We calculated the Young's modulus, longitudinal speed of sound, formation energy and Poisson's ratio of 10 crystals of space group P4/mmm with PBEsol, using the unnamed plane-wave code. The results are summarized in the table.

```json
[
  {"crystal": "K2TaBiO6", "Young's modulus (GPa)": 237, "longitudinal speed of sound (km/s)": 6.17, "formation energy (eV/atom)": -1.917, "Poisson's ratio": 0.197},
  {"crystal": "MgZr2P3Cl", "Young's modulus (GPa)": 129, "longitudinal speed of sound (km/s)": 6.40, "formation energy (eV/atom)": -1.074, "Poisson's ratio": 0.275},
  {"crystal": "Al4Ni3Ru", "Young's modulus (GPa)": 248, "longitudinal speed of sound (km/s)": 6.90, "formation energy (eV/atom)": -0.689, "Poisson's ratio": 0.276},
  {"crystal": "ZrHfSiC", "Young's modulus (GPa)": 237, "longitudinal speed of sound (km/s)": 5.91, "formation energy (eV/atom)": -0.435, "Poisson's ratio": 0.254},
  {"crystal": "ZrTaSi2", "Young's modulus (GPa)": 156, "longitudinal speed of sound (km/s)": 5.38, "formation energy (eV/atom)": -0.401, "Poisson's ratio": 0.319},
  {"crystal": "Ti2AlW", "Young's modulus (GPa)": 204, "longitudinal speed of sound (km/s)": 5.67, "formation energy (eV/atom)": -0.290, "Poisson's ratio": 0.279},
  {"crystal": "Ti2TaBi", "Young's modulus (GPa)": 176, "longitudinal speed of sound (km/s)": 4.52, "formation energy (eV/atom)": -0.143, "Poisson's ratio": 0.279},
  {"crystal": "In2Ru", "Young's modulus (GPa)": 157, "longitudinal speed of sound (km/s)": 4.76, "formation energy (eV/atom)": -0.069, "Poisson's ratio": 0.279},
  {"crystal": "Zn2AsH", "Young's modulus (GPa)": 73, "longitudinal speed of sound (km/s)": 4.42, "formation energy (eV/atom)": 0.148, "Poisson's ratio": 0.356},
  {"crystal": "Co2AgW", "Young's modulus (GPa)": 171, "longitudinal speed of sound (km/s)": 5.01, "formation energy (eV/atom)": 0.433, "Poisson's ratio": 0.387}
]
```

The formation energy is highest for Co2AgW and lowest for K2TaBiO6, with values of 0.433 eV/atom and -1.917 eV/atom. As a rule, the formation energy is higher where the Poisson's ratio is higher, though the trend is not strict.

The trend does not hold for ZrTaSi2 and Ti2TaBi. Although ZrTaSi2 has a higher Poisson's ratio (0.319 versus 0.279), its formation energy is lower, at -0.401 eV/atom compared with -0.143 eV/atom. For MgZr2P3Cl and In2Ru, the Poisson's ratio is almost the same (0.275 against 0.279), whereas the formation energy differs clearly (-1.074 eV/atom against -0.069 eV/atom).